For 18 iodine-doped crystals, the table gives the substitution energy and change in volume per atom, as calculated with PET-OMAD-S in UPET.

| crystal | crystal structure | defect | substitution energy (eV) | change in volume (%) |
|---|---|---|---|---|
| RhTe2 | Pa-3 | I-doped, cell of 24 atoms | 0.6 | 0.596 |
| PdSe2 | Pa-3 | I-doped, cell of 24 atoms | 0.6 | 1.814 |
| KCu4S3 | P4/mmm | I-doped, cell of 32 atoms | 0.1 | 4.697 |
| Hg2TeS | R3m | I-doped, cell of 28 atoms | −0.6 | 0.639 |
| Cd2SeS | P4/mmm | I-doped, cell of 32 atoms | 0.1 | 2.642 |
| Zn4Cd2Te3S3 | Cm | I-doped, cell of 36 atoms | 0.1 | 0.559 |
| ZnS | zinc blende | I-doped, cell of 32 atoms | 1.6 | 3.064 |
| Bi2Sb2Te3Se3 | C2/m | I-doped, cell of 30 atoms | 0.0 | 2.286 |
| SnTe | rock salt | I-doped, cell of 32 atoms | −0.1 | 1.098 |
| Hg4Te3S | I-42m | I-doped, cell of 32 atoms | −0.4 | 3.050 |
| Cu3AsS4 | Pmn2_1 | I-doped, cell of 32 atoms | 0.8 | 3.353 |
| Sc2SeO2 | I4/mmm | I-doped, cell of 25 atoms | 0.7 | 2.652 |
| Cu3Se2 | Cmm2 | I-doped, cell of 30 atoms | 0.4 | 2.463 |
| TeS3 | Im-3m | I-doped, cell of 32 atoms | 0.7 | 0.802 |
| PdTe | NiAs type | I-doped, cell of 32 atoms | 0.5 | 0.469 |
| Li2Mg3As2Se | P4/mmm | I-doped, cell of 32 atoms | 1.2 | 1.879 |
| TiSe | NiAs type | I-doped, cell of 36 atoms | 2.1 | 1.506 |
| BaScCuSe3 | Cmcm | I-doped, cell of 36 atoms | 1.2 | 2.120 |

Substitution energy and change in volume per atom appear unrelated in these data. I-doped TiSe has the highest substitution energy in the table, 2.1 eV, and I-doped Hg2TeS the lowest, −0.6 eV.

Defect energies are given for neutral defects, with atoms exchanged with the pure elements.